This table lists the band gap and effective electron mass of 13 crystals that contain mercury. The values were calculated with PBE in VASP 6.6.1.

```
crystal      structure  band gap (eV)  electron mass (mₑ)
MgHgC2O6           R-3          1.991                1.00
In2HgAs2Br2         C2          1.253                0.29
Zn7HgSeS7           Pm          1.234                0.15
Mg4HgO5           R-3m          1.222                0.37
Mg2ZnHgTe4         I-4          1.125                0.11
HgPtSe2           C2/m          1.069                0.25
Zn3Hg2PbSe6         Cm          0.997                0.26
Mg3HgGe2Se8         C2          0.944                0.14
MgHg3Ge2Se8         C2          0.520                0.08
Zn5Hg3S8          P3m1          0.491                0.09
CuHgSBr           Pmma          0.447                0.27
CuAuHgI4          P222          0.414                0.14
Zn6HgTe7           R3m          0.362                0.05
```

- The largest effective electron mass in the table belongs to MgHgC2O6 (1.00 mₑ). The smallest effective electron mass belongs to Zn6HgTe7 (0.05 mₑ).
- The columns for effective electron mass and band gap show a trend. The band gap mostly increases as the effective electron mass increases.
- One exception can be seen when CuHgSBr is compared with Mg2ZnHgTe4. CuHgSBr has the larger effective electron mass, 0.27 mₑ against 0.11 mₑ. But its band gap is smaller, 0.447 eV against 1.125 eV.